### Calculated maximum atomic spin moments of crystals that contain molybdenum

For 6 crystals that contain molybdenum, the maximum atomic spin moments were calculated with revPBE in SIESTA. The values are given below. Unlike the other columns, the mean atomic mass is fixed by the formula.

| crystal | mean atomic mass (u) | max. spin moment of an atom (μB) |
|---|---|---|
| HfMoN2F2 (P-4m2) | 57 | 1.76 |
| VCo3NiMo (C2) | 64 | 0.96 |
| VCo4Mo (C2/m) | 64 | 1.06 |
| TiCo2Mo (Heusler) | 65 | 1.45 |
| FeMo (CsCl type) | 76 | 2.20 |
| Hf2TiMo (Heusler) | 125 | 1.20 |

In this set, the maximum atomic spin moment and the mean atomic mass appear unrelated. Averaged over the 3 crystals that contain cobalt, the maximum atomic spin moment is 1.16 μB. Over the remaining crystals it is 1.72 μB. The largest maximum atomic spin moment in the table is found for FeMo (2.20 μB), the smallest for VCo3NiMo (0.96 μB).